The values below are calculated with PBEsol in the unnamed code and cover the density, bulk modulus, elastic constant C13 and elastic constant C33 of 17 crystals that contain nickel.

```
crystal	density (g/cm³)	bulk modulus (GPa)	C13 (GPa)	C33 (GPa)
SrNiCl6 (R-3m)	3.2	17.90	21.4	80.7
BaZn2Ni (R3m)	6.2	54.33	22.2	80.2
NiSe (P4_2/mmc)	6.3	92.78	104.3	176.2
ZnNiGe2 (P-3m1)	7.2	100.75	54.1	196.5
NiIrSn4 (P4/mmm)	9.8	111.15	80.1	173.5
Al3NiAg2 (P4/mmm)	6.8	125.57	111.9	134.4
ZrNiGe2 (P4/nmm)	7.8	134.30	100.2	191.7
Co2Ni3Si10 (I4/mmm)	5.0	176.18	145.2	242.6
Al3CoNiRh (P4mm)	6.9	189.65	153.8	257.6
Al2NiRh (P4/mmm)	7.2	190.99	161.8	245.4
AlNi5As (P4/mmm)	8.0	193.04	155.8	275.9
Al3NiPtRu (P4mm)	9.2	197.30	131.7	352.3
CoNiCu (P3m1)	9.4	208.68	114.7	378.0
Ni2Pt2SiGe (P4mm)	13.0	220.94	171.5	370.1
TaAlNiIr (P4mm)	13.9	232.56	174.8	337.0
NiW (P4/mmm)	15.5	284.91	223.2	370.0
Ni2Ir7 (P-31m)	20.2	349.72	186.2	655.8
```

In most cases, the crystal with the higher elastic constant C33 also has the higher bulk modulus. The tendency does not hold for NiSe and Al3NiAg2. With an elastic constant C33 of 176.2 GPa, NiSe exceeds Al3NiAg2 (134.4 GPa) in this respect, but its bulk modulus of 92.78 GPa is lower than that of Al3NiAg2, which is 125.57 GPa. CoNiCu and TaAlNiIr form a further counterexample. Although CoNiCu has the higher elastic constant C33 (378.0 GPa versus 337.0 GPa), it has a lower bulk modulus, with 208.68 GPa against 232.56 GPa for TaAlNiIr. With 655.8 GPa, Ni2Ir7 tops the table in elastic constant C33, and BaZn2Ni comes last with 80.2 GPa.